The following table contains calculated bulk modulus, Debye temperature, refractive index and longitudinal speed of sound for 7 crystals that contain oxygen. The calculations were done with PBEsol in VASP.

```
crystal,bulk modulus (GPa),elastic Debye temperature (K),long-wavelength refractive index,longitudinal speed of sound (km/s)
Ca2TiSnO6 (R3),138.6,519,2.1,6.97
LuAl2InO6 (R3),171.2,569,2.0,6.50
Mg2ZnCdO4 (Pm),120.8,393,2.0,5.99
MgTaVO6 (Amm2),62.6,291,1.8,4.62
GeO2 (P3_221),37.6,335,1.8,4.09
GaBP2O8 (P-4),39.4,434,1.6,5.06
SiO2 (P1),51.5,417,1.4,6.37
```

In this set, the refractive index is highest for Ca2TiSnO6 and lowest for SiO2. Looking at the bulk moduli and refractive indices together, a higher bulk modulus is mostly accompanied by a higher refractive index. This does not hold for SiO2 and GeO2. Although the bulk modulus of SiO2 is higher (51.5 GPa compared with 37.6 GPa), its refractive index of 1.4 is lower than the 1.8 of GeO2.